Computed density of states near the Fermi level and work function across films that contain titanium

In this experiment the density of states near the Fermi level and work function of 7 films that contain titanium were computed with WC, and Quantum ESPRESSO was used for all runs. The table collects the results. All calculations start from structures that were relaxed earlier with r2SCAN.

```
crystal,crystal structure,film,DOS within 0.2 eV of the Fermi level (states/eV per atom),work function (eV)
TiC(001),rock salt,10.7 Å,0.158,4.7
TiAl2(001),I4_1/amd,12.1 Å,0.490,4.3
TiSb2(101),I4/mcm,10.8 Å,0.660,4.3
TiCoSiGe(100),Pmn2_1,7.6 Å,0.747,4.5
TiAu4(110),I4/m,4.6 Å,0.861,4.8
Ti2Mo3(100),C2/m,19.0 Å,1.076,3.5
TiMo(010),Cmmm,6.9 Å,1.231,4.7
```

In these data the work function does not follow the density of states near the Fermi level in any evident way. Of all crystals in the table, TiMo(010) has the highest density of states near the Fermi level, at 1.231 states/eV per atom, and TiC(001) the lowest, at 0.158 states/eV per atom.